**Crystals that contain silver and their bulk modulus and volume per atom**

The bulk modulus and volume per atom of 16 crystals that contain silver were computed with PBEsol in GPAW 26.7.0. The table collects the results.

\begin{tabular}{lrrr}
\hline
crystal & structure & bulk modulus (GPa) & volume per atom (Å³) \\
\hline
AgPt & P4/mmm & 191 & 15.73 \\
AlAgTe2 & I-42d & 51 & 29.79 \\
NaAl2AgSe4 & I-4 & 47 & 25.14 \\
Cd2AgAu & Heusler & 110 & 18.11 \\
AgCl & rock salt & 58 & 20.18 \\
LaMg2Ag & Heusler & 50 & 22.92 \\
ZnAg & R-3m & 111 & 15.35 \\
AgMo & Cmmm & 195 & 15.75 \\
LaAg & CsCl type & 58 & 26.49 \\
GaAgTe2 & P-4m2 & 50 & 29.83 \\
K2AgI3 & P-3m1 & 20 & 36.25 \\
AgPb & P4/mmm & 68 & 22.82 \\
GaAgSe2 & P-4m2 & 62 & 24.46 \\
LiAgSe & P2\_1 & 48 & 18.24 \\
GaInAg2Te4 & I-4 & 48 & 31.25 \\
Mg2AgAu & Heusler & 85 & 17.39 \\
\hline
\end{tabular}

- The volume per atom tends to be smaller in crystals whose bulk modulus is higher.
- Compare LaAg and LiAgSe. The bulk modulus is 58 GPa for LaAg and 48 GPa for LiAgSe. The volume per atom of LaAg, 26.49 Å³, is nevertheless larger than that of LiAgSe, 18.24 Å³.
- GaAgTe2 and NaAl2AgSe4 are also an exception. GaAgTe2 has the higher bulk modulus (50 GPa against 47 GPa), yet its volume per atom is larger (29.83 Å³ against 25.14 Å³).
- Of all entries, AgMo has the highest bulk modulus (195 GPa). K2AgI3 has the lowest (20 GPa).